Below are calculated values of the mean nearest-neighbour distance, formation energy and density for 10 crystals of three elements, obtained with PBE in SIESTA 5.4.2. The mean atomic mass listed in the table is taken from the formula rather than from the calculations.

```
crystal  structure  mean atomic mass (u)  mean nearest-neighbour distance (Å)  formation energy (eV/atom)  density (g/cm³)
CoNiW2      P4/mmm                 121.3                                2.612                       0.258           14.994
ZnNi2O4     spinel                  35.3                                1.968                      −1.108            5.770
HfMoO5      Pmn2_1                  50.6                                1.896                      −2.523            5.769
Zr3HfS8       Pmm2                  59.1                                2.549                      −1.439            4.709
Ca2SnO4       Pbam                  37.6                                2.198                      −2.539            4.580
LiAsSe2         Cc                  60.0                                2.518                      −0.592            4.399
Ga4SbP3        R3m                  61.7                                2.428                      −0.299            4.380
Sr3CrN3     P6_3/m                  51.0                                2.145                      −1.085            4.269
Si5Sn2C         Pm                  48.7                                2.237                       0.340            3.852
Y2MgSe4      P-6m2                  74.0                                2.658                      −1.532            3.790
```

The mean nearest-neighbour distance and the mean atomic mass broadly rise together: a larger mean nearest-neighbour distance usually comes with a higher mean atomic mass. Zr3HfS8 and Ga4SbP3 go against this tendency: with a mean nearest-neighbour distance of 2.549 Å, Zr3HfS8 exceeds Ga4SbP3 (2.428 Å) in this respect, yet its mean atomic mass, 59.1 u, is lower than that of Ga4SbP3, 61.7 u. Ca2SnO4 and HfMoO5 also go against the tendency: Ca2SnO4 has the larger mean nearest-neighbour distance (2.198 Å against 1.896 Å), yet its mean atomic mass is lower than that of HfMoO5 (37.6 u against 50.6 u). Across the table, the mean nearest-neighbour distance ranges from 1.896 Å for HfMoO5 to 2.658 Å for Y2MgSe4.

PBE usually gives volumes slightly larger than measured, and so densities slightly too low.